Calculations with RPBE in SIESTA gave the densities of states near the Fermi level of 16 crystals of three elements, which are listed here. The geometries used here had been relaxed with r2SCAN. Unlike the other columns, the mean atomic mass follows directly from the formula.

```
crystal,DOS within 0.2 eV of the Fermi level (states/eV per atom),mean atomic mass (u)
PdPt3Ge4 (Pm),0.259,122.8
TaNbN2 (C2/m),0.318,75.5
MgSnP (P4/nmm),0.184,58.0
Nb2CuIr (Pmm2),0.835,110.4
Si2GeSn (P3m1),0.191,61.9
Ti3PtSi4 (Pm),0.618,56.4
CuIrMo2 (Pmm2),0.697,111.9
TaNb2C3 (I4/mmm),0.298,67.1
TaNb2N3 (I4/mmm),0.446,68.1
Zr2SiC (Pmc2_1),0.255,55.6
TaMo3N4 (P-6m2),0.338,65.6
Zr3WN4 (P-6m2),0.395,64.2
Zr3RuN4 (P-6m2),0.551,53.8
RuMo3N4 (P-6m2),0.530,55.6
Ga3Cu3Sn2 (P4mm),0.376,79.7
Zr3NbN4 (P-6m2),0.383,52.8
```

Within this set, the density of states near the Fermi level does not follow the mean atomic mass in any clear way. The mean atomic mass of Ti3PtSi4 (56.4 u) is close to that of Zr2SiC (55.6 u), whereas the density of states near the Fermi level differs markedly, at 0.618 states/eV per atom and 0.255 states/eV per atom. The 3 crystals that contain copper have a mean density of states near the Fermi level of 0.636 states/eV per atom, the others one of 0.367 states/eV per atom.